Calculated Poisson's ratio and estimated Vickers hardness for a set of crystals that contain indium

We report the Poisson's ratio and estimated Vickers hardness of 9 crystals that contain indium. All values were obtained from PBEsol calculations performed with the unnamed code.

```
crystal,Poisson's ratio,estimated Vickers hardness (GPa)
Al2Ga2InP5 (Imm2),0.269,7
In4PN3 (P-43m),0.331,6
AlGaIn2P4 (Pm),0.282,6
Ga4In3As7 (R3m),0.271,5
Al2In2SbP3 (Amm2),0.288,5
Ga2In3As5 (Imm2),0.276,5
AlIn5As3N3 (P3m1),0.329,5
In5As2P3 (I-4m2),0.293,4
Al2InSb2As (Cm),0.279,4
```

A comparison of the Poisson's ratio with the estimated Vickers hardness yields no discernible pattern across this set. Among the crystals considered, In4PN3 has the highest Poisson's ratio (0.331), while Al2Ga2InP5 has the lowest (0.269).